**Data set: elastic constant C12 and Poisson's ratio of crystals that contain iodine**

For 9 crystals that contain iodine, we report the elastic constant C12 and Poisson's ratio as obtained from calculations with MACE-MPA-0, run in MACE 0.3.16.

```
crystal	structure	C12 (GPa)	Poisson's ratio
CsKI2	P-3m1	6.03	0.27
Rb3I2Br	P-3m1	6.38	0.30
CsRbICl	P4mm	10.93	0.27
Cs2InAuI6	P4/mmm	13.73	0.31
Cs2AlAuI6	P4/mmm	15.34	0.30
KTiPI	R3m	18.08	0.29
Pt2IN	P-4m2	30.73	0.38
Ag3IO	Pm-3m	60.59	0.43
LiPb2IO6	Fm-3m	71.48	0.38
```

Looking at the Poisson's ratio and the elastic constant C12 side by side, the two tend to increase together: a higher Poisson's ratio mostly comes with a higher elastic constant C12. One departure from this trend is Cs2InAuI6: its Poisson's ratio of 0.31 is higher than that of KTiPI (0.29), yet its elastic constant C12, 13.73 GPa, is lower than the 18.08 GPa of KTiPI. Taken together, the 4 crystals in the table that contain caesium reach a mean elastic constant C12 of 11.51 GPa, while the others average 37.45 GPa. Among the crystals listed, the highest elastic constant C12 belongs to LiPb2IO6 (71.48 GPa) and the lowest elastic constant C12 to CsKI2 (6.03 GPa).